# The band gaps of crystals of two elements from calculation

The following table gives 8 crystals of two elements together with their band gaps, as obtained from AM05 calculations run in VASP. Keep in mind that a different method, rVV10, was used to relax the crystal structures before these calculations were done. The column with the mean atomic mass follows from the formula alone, not from the calculations.

| crystal | structure | mean atomic mass (u) | band gap (eV) |
|---|---|---|---|
| GeTe | wurtzite | 100.11 | 0.46 |
| PdS2 | Pbca | 56.85 | 0.00 |
| GeTe | zinc blende | 100.11 | 0.00 |
| PdTe2 | Pa-3 | 120.54 | 0.00 |
| PdSe2 | Pbca | 88.12 | 0.00 |
| GeTe | rock salt | 100.11 | 0.50 |
| GeTe | Pnma | 100.11 | 0.60 |
| GeTe | R3m | 100.11 | 0.59 |

Averaged over the 5 crystals that contain germanium, the band gap is 0.43 eV. For the remaining crystals the average is 0.00 eV. We looked for a connection between band gap and mean atomic mass in these data but found none that is clear. The band gaps here come from AM05, which usually gives values smaller than measured ones.